**Table of crystals that contain bismuth with density and volume per atom**

I computed density and volume per atom for 11 crystals that contain bismuth with rev-vdW-DF2, using CP2K. The results are in the table. Unlike the other columns, the mean atomic mass needs no calculation. The formula gives it.

<table>
<tr><th>crystal</th><th>density (g/cm³)</th><th>volume per atom (Å³)</th><th>mean atomic mass (u)</th></tr>
<tr><td>Ba4BiP (Cmcm)</td><td>5.24</td><td>41.724</td><td>131.5</td></tr>
<tr><td>BiSbTe3 (R3m)</td><td>6.77</td><td>34.997</td><td>142.7</td></tr>
<tr><td>GeBi4Te7 (P-3m1)</td><td>7.23</td><td>34.496</td><td>150.1</td></tr>
<tr><td>AlGaBiP (Pmm2)</td><td>5.28</td><td>26.451</td><td>84.2</td></tr>
<tr><td>GeBi3SbS7 (P3m1)</td><td>5.77</td><td>25.060</td><td>87.1</td></tr>
<tr><td>LuPtBi (half-Heusler)</td><td>12.98</td><td>24.695</td><td>193.0</td></tr>
<tr><td>LuPdBi (half-Heusler)</td><td>11.08</td><td>24.504</td><td>163.5</td></tr>
<tr><td>LiCdBi (P4/nmm)</td><td>7.52</td><td>24.161</td><td>109.4</td></tr>
<tr><td>CuAuSnBi (P3m1)</td><td>10.50</td><td>23.249</td><td>147.1</td></tr>
<tr><td>LuNiBi (half-Heusler)</td><td>11.23</td><td>21.820</td><td>147.5</td></tr>
<tr><td>GaPt2Bi (Pmmn)</td><td>13.56</td><td>20.477</td><td>167.2</td></tr>
</table>

The volume per atom is largest for Ba4BiP, with 41.724 Å³, and smallest for GaPt2Bi, with 20.477 Å³. A larger volume per atom tends to go with a lower density, though not in every case. LuPtBi and CuAuSnBi go against this. LuPtBi has the larger volume per atom (24.695 Å³ against 23.249 Å³), yet its density is higher: 12.98 g/cm³ against 10.50 g/cm³. I note that LuPtBi has the larger volume per atom and still the higher density. The reason is the mass of its atoms, 193.0 u on average compared with 147.1 u for CuAuSnBi. In the series LuNiBi 21.820 Å³, LuPdBi 24.504 Å³, LuPtBi 24.695 Å³, one element steps down its group, and the volume per atom rises at each step.